# Table of density and volume per atom: crystals that contain zirconium

For 13 crystals that contain zirconium, density and volume per atom were calculated with LDA in VASP, and the table gives the results. The mean atomic masses are fixed by the formulas and were not calculated.

```
crystal    structure  density (g/cm³)  volume per atom (Å³)  mean atomic mass (u)
Zr2Se3S           Pm              5.5                 22.87                 75.24
ZrCu2         P4/mmm              5.7                 21.36                 72.77
ZrHg          P4/mmm             12.1                 20.04                145.91
ZrAs5          F-43m              7.0                 18.54                 77.64
Zr2Al3          Fdd2              4.9                 17.89                 52.68
ZrMo2    cubic Laves              8.9                 17.52                 94.37
ZrOs       CsCl type             13.9                 16.81                140.73
ZrRh3     Cu3Au type             11.4                 14.60                 99.99
ZrH            I-4m2              6.0                 12.76                 46.12
ZrH         P4_2/mmc              6.1                 12.48                 46.12
ZrN        rock salt              7.5                 11.61                 52.62
Zr3SiO8        P-43m              5.8                 10.25                 35.81
ZrB2          P6/mmm              6.3                  9.90                 37.61
```

Where the mean atomic mass is higher, the volume per atom is mostly larger too. ZrOs and ZrCu2 go against this tendency. The mean atomic mass of ZrOs is 140.73 u and that of ZrCu2 is 72.77 u, but the volume per atom of ZrOs, 16.81 Å³, is smaller than that of ZrCu2, 21.36 Å³. Volume per atom values of 14.60 Å³ for ZrRh3 and 22.87 Å³ for Zr2Se3S give another exception: the volume per atom of ZrRh3 is smaller, although its mean atomic mass is higher (99.99 u against 75.24 u). With mean atomic mass 52.68 u for Zr2Al3 and 52.62 u for ZrN, the two are close, yet their volumes per atom differ clearly: 17.89 Å³ against 11.61 Å³.